Table of formation energy, minimum optical phonon frequency and maximum zone-centre phonon frequency without LO shift for crystals of space group Imm2 that contain nitrogen

The table below lists the formation energy, minimum optical phonon frequency and maximum zone-centre phonon frequency without LO shift of 12 crystals of space group Imm2 that contain nitrogen, calculated with PBEsol in the unnamed plane-wave code.

```
crystal,formation energy (eV/atom),min. optical phonon at Γ (cm⁻¹),"max. phonon at Γ, no LO shift (cm⁻¹)"
Zr3Ge3N8,-0.6964,94.6,854.44
Ti2NbMoN2,-1.0556,127.1,674.75
Ga2AsN3,0.0443,56.6,667.72
TaNb3N4,-1.3051,155.0,663.85
Ga2In3N5,-0.1915,81.0,643.38
AlGa2AsN2,-0.4425,102.2,638.14
ScGa2N3,-0.8979,162.0,635.17
Ti2RuMoN2,-0.8778,173.9,630.12
TaMoN2,-0.9390,200.5,585.84
Al5AsP3N,-0.5677,78.9,509.15
Ga5AsP3N,-0.2879,65.2,449.19
In5AsP3N,-0.0767,43.5,388.90
```

Across the table, the minimum optical phonon frequency is usually lower where the formation energy is higher. Compared with Ti2NbMoN2, Ti2RuMoN2 has a higher formation energy (-0.8778 eV/atom versus -1.0556 eV/atom) but a higher minimum optical phonon frequency (173.9 cm⁻¹ versus 127.1 cm⁻¹), contrary to the general pattern. Whether every one of these crystals can actually be made is not settled by such calculations. Some are known only on paper.